## Computed volume per atom, bulk modulus and maximum zone-centre phonon frequency without LO shift for crystals of space group R3m

Here are 12 crystals of space group R3m, each with its volume per atom, bulk modulus and maximum zone-centre phonon frequency without LO shift. The numbers come from calculations with PBE, run in VASP 6.6.1. PBE usually gives volumes slightly larger than measured ones. Its densities therefore come out slightly too low.

| crystal | volume per atom (Å³) | bulk modulus (GPa) | max. phonon at Γ, no LO shift (cm⁻¹) |
|---|---|---|---|
| TiGe2SnO6 | 13.4 | 110.6 | 746 |
| Zr2Co2BiSb | 19.5 | 127.0 | 238 |
| GaBSbP | 19.7 | 82.4 | 672 |
| AlBSbP | 19.8 | 85.1 | 659 |
| AlCuSeS | 20.9 | 39.5 | 506 |
| Al5AsP4 | 21.4 | 79.4 | 459 |
| Zn4CdSeS4 | 21.9 | 62.0 | 319 |
| InBSbP | 22.3 | 69.0 | 665 |
| AlIn4As5 | 28.3 | 51.4 | 340 |
| In5Sb2As2P | 31.7 | 44.1 | 286 |
| GaIn4Sb3As2 | 32.6 | 41.0 | 204 |
| CdHgTeSe | 33.3 | 38.0 | 149 |

The maximum zone-centre phonon frequency without LO shift and the volume per atom mostly pull in opposite directions. A higher maximum zone-centre phonon frequency without LO shift usually comes with a smaller volume per atom. Compare InBSbP with Zr2Co2BiSb. The maximum zone-centre phonon frequency without LO shift is 665 cm⁻¹ for InBSbP and 238 cm⁻¹ for Zr2Co2BiSb. The volume per atom is 22.3 Å³ for InBSbP and 19.5 Å³ for Zr2Co2BiSb. So InBSbP has the higher maximum zone-centre phonon frequency without LO shift but the larger volume per atom.